**Overview of electron affinity and surface energy for films that contain calcium**

Below are 9 films that contain calcium with their electron affinity and surface energy. All values were calculated with HSE06 in the unnamed plane-wave code.

| crystal | crystal structure | film | electron affinity (eV) | surface energy (J/m²) |
|---|---|---|---|---|
| Ca2Ge3O8(110) | C2/m | 15.4 Å | 3.0 | 0.880 |
| CaSnO3(11-20) | R-3 | 8.3 Å | 3.5 | 1.226 |
| Ca2PN3(001) | Cmce | 11.2 Å | 1.3 | 1.182 |
| CaO2(010) | C2/c | 8.9 Å | 1.1 | 1.396 |
| CaMoO4(101) | I4_1/a | 9.5 Å | 1.9 | 0.536 |
| SrCa4O5(010) | C2/m | 6.8 Å | 1.1 | 1.424 |
| Ca2PtO4(100) | Pbam | 14.3 Å | 3.6 | 1.965 |
| CaCu2S2(11-20) | P-3m1 | 11.5 Å | 2.4 | 0.608 |
| CaF2(311) | fluorite | 11.4 Å | 1.2 | 0.987 |

I can't see any clear relation between surface energy and electron affinity in this table. Of all the crystals here, Ca2PtO4(100) has the highest surface energy (1.965 J/m²) and CaMoO4(101) the lowest (0.536 J/m²).